In the table below are the Debye temperature, minimum optical phonon frequency and maximum zone-centre phonon frequency without LO shift of 13 crystals of space group P4/mmm. These values were not taken from elsewhere but calculated by us with PBEsol in GPAW 26.7.0. We list the mean atomic mass only for reference, since it follows from the chemical formula and not from the calculations.

| crystal | elastic Debye temperature (K) | mean atomic mass (u) | min. optical phonon at Γ (cm⁻¹) | max. phonon at Γ, no LO shift (cm⁻¹) |
|---|---|---|---|---|
| SrMgTe2 | 231.0 | 91.78 | -37.87 | 168.0 |
| CsCd4P3 | 204.4 | 84.43 | 39.33 | 264.6 |
| NiRu2Si2Ge | 447.3 | 64.94 | 102.61 | 416.1 |
| Ge4Se3S | 360.8 | 69.94 | -99.62 | 195.2 |
| TaAl2Cu | 448.4 | 74.61 | 129.94 | 373.3 |
| MnSi2 | 654.2 | 37.04 | 209.74 | 480.3 |
| SrLi4Se2I2 | 190.9 | 58.57 | 22.62 | 417.1 |
| TiGa | 456.5 | 58.80 | 200.08 | 269.9 |
| Cs2NaLaCl6 | 179.6 | 64.04 | -41.60 | 281.9 |
| HfTiC2 | 658.0 | 62.59 | 226.66 | 660.9 |
| VWSi2Ge2 | 573.8 | 72.70 | 157.60 | 411.4 |
| ZrHfSiC | 449.9 | 77.45 | 64.03 | 475.9 |
| AlCo2W | 515.5 | 82.17 | 156.73 | 361.7 |

The Debye temperature ranges from 179.6 K for Cs2NaLaCl6 up to 658.0 K for HfTiC2. As the Debye temperature becomes higher, the minimum optical phonon frequency generally becomes higher as well, though a few crystals may depart from this pattern. Against this trend, Ge4Se3S combines a higher Debye temperature than SrLi4Se2I2 (360.8 K versus 190.9 K) with a minimum optical phonon frequency that is lower (-99.62 cm⁻¹ versus 22.62 cm⁻¹). The minimum optical phonon frequency of TiGa and of ZrHfSiC differs clearly (200.08 cm⁻¹ and 64.03 cm⁻¹) even though their Debye temperature is nearly identical (456.5 K and 449.9 K). Taking the mean Debye temperature separately, we obtain 531.3 K for the 4 crystals that contain silicon and 360.6 K for all others.

In the phonon table below, a negative frequency stands for an imaginary one, which means the structure is not stable in this form.